We computed the band gaps of 15 crystals that contain sulfur at the RPBE level in PySCF 2.15.1, and the table gathers the values. The crystal structures had been relaxed with PBEsol before these calculations. The mean atomic mass needs no calculation beyond the formula of each crystal.

```
crystal       structure  band gap (eV)  mean atomic mass (u)
K2S        antifluorite          2.797                 36.75
AlInS3              R32          1.556                 47.60
Sb4SeS3I4            Pm          1.282                 97.48
Sb2SeSI2         Pmn2_1          1.252                101.39
BaPb2S3           P-3m1          1.177                107.98
Sb4Se3SI4            Pm          1.171                105.30
WS3              P4/mbm          0.783                 70.00
GaInS3              R3c          0.435                 56.14
MnS2               Pa-3          0.000                 39.69
ZrS2           fluorite          0.000                 51.78
WS3              P6/mmm          0.000                 70.00
Hf3P2S3           P-62m          0.000                 86.70
WSnS4              Imma          0.000                 71.80
Y4BiSbS3          P-6m2          0.000                 86.95
Ag2GePbS4          Aem2          0.000                 77.98
```

Knowing the band gap of a crystal in this set says little about its mean atomic mass. Compared with measurements, band gaps from RPBE are usually on the small side.